Calculated density, Fermi velocity, volume per atom and density of states near the Fermi level for crystals of space group R-3m

The table lists the density, Fermi velocity, volume per atom and density of states near the Fermi level of 11 crystals of space group R-3m, all calculated with RPBE in SIESTA 5.4.2.

```
crystal  density (g/cm³)  mean Fermi velocity (×10⁵ m/s)  volume per atom (Å³)  DOS within 0.2 eV of the Fermi level (states/eV per atom)
Al2PN              3.339                            8.06                  12.3                                                      0.199
Ti2SiC             4.200                            3.87                  13.4                                                      0.509
Al2SbP             4.225                            8.54                  20.3                                                      0.384
MnCoO2             5.752                            0.85                  10.5                                                      0.948
CoNiO2             6.463                            1.18                   9.6                                                      0.720
Zr2CN              6.742                            7.98                  12.8                                                      0.262
NiRu              10.385                            3.37                  12.8                                                      1.482
RuMo              10.852                            5.39                  15.1                                                      1.063
RhRu              11.947                            5.75                  14.2                                                      1.114
WMo               13.954                            6.50                  16.6                                                      0.799
PtRh              16.340                            3.94                  15.1                                                      1.871
```

In most pairs of crystals, the one with the higher density also has the higher density of states near the Fermi level. Compare WMo and NiRu: the density is 13.954 g/cm³ for WMo and 10.385 g/cm³ for NiRu, while the density of states near the Fermi level is 0.799 states/eV per atom and 1.482 states/eV per atom. Against the tendency, the density of states near the Fermi level of WMo is lower. Among the 3 crystals that contain ruthenium, the density of states near the Fermi level averages 1.220 states/eV per atom. Outside this group the average is 0.712 states/eV per atom.